The table lists the degree of spin polarisation near the Fermi level and maximum atomic spin moment of 10 crystals that contain fluorine, calculated with PBE in CP2K. Structural relaxation was performed with PBEsol before the property calculations. Mean atomic mass is determined by the formula and was not computed.

```
crystal,mean atomic mass (u),degree of spin polarisation (%),max. spin moment of an atom (μB)
TiOF (R-3m),27.6,100,1.13
K3CoF6 (Fm-3m),29.0,100,3.20
Cr2NClF2 (Pmmm),31.9,59,2.51
Mn2NClF2 (Pmmm),32.9,72,3.50
Fe2NF (R-3m),36.2,42,1.60
Rb2KVF6 (Fm-3m),37.5,100,2.05
Rb3TiF6 (I4/mmm),41.8,99,1.03
KVAg2F6 (Fm-3m),42.0,91,1.58
Cs2NaCoF6 (Fm-3m),46.2,100,3.23
KVTl2F6 (Fm-3m),61.3,100,2.05
```

The data give no consistent trend linking mean atomic mass to degree of spin polarisation near the Fermi level. Such calculations give no indication of whether every crystal here can be made. Some are hypothetical.